This entry records the density, density of states near the Fermi level and mean nearest-neighbour distance of 13 crystals that contain vanadium. The values came from PBEsol calculations run in VASP. The mean atomic mass in the table was not calculated in these runs. It follows from the formula.

```
crystal	structure	density (g/cm³)	mean atomic mass (u)	DOS within 0.2 eV of the Fermi level (states/eV per atom)	mean nearest-neighbour distance (Å)
V3NiSi4	R3	5.4	40	0.698	2.3776
NbVN2	P4/mmm	7.4	43	0.712	2.1175
Zr3VC2N2	R3m	6.9	47	0.339	2.2192
VAlFe2	Heusler	7.0	47	0.105	2.4420
Nb4VC2N3	Cm	7.8	49	0.467	2.1214
CsVO2	P4/mmm	5.4	54	0.999	2.4714
V3Ge	P6_3/mmc	7.1	56	1.468	2.5699
TaNb2VN4	P3m1	9.7	59	0.138	2.1658
VCoAs2	Pmn2_1	7.6	65	0.630	2.3899
Zr2V3Fe	R-3m	7.1	65	0.962	2.6211
VW2N3	P-6	12.5	77	0.815	2.0097
HfVMo2	P2/m	11.0	105	1.112	2.6578
HfV	CsCl type	11.0	115	1.621	2.8234
```

Crystals with a higher mean atomic mass mostly had a higher density as well. Against this tendency, the density of CsVO2 (5.4 g/cm³) was lower than that of NbVN2 (7.4 g/cm³), even though CsVO2 had the higher mean atomic mass (54 u against 43 u). Although the atoms of CsVO2 were heavier on average, it was the less dense of the two. Its volume per atom was 16.55 Å³, compared with 9.60 Å³ for NbVN2, and density is mean atomic mass divided by volume per atom. That explained it fully.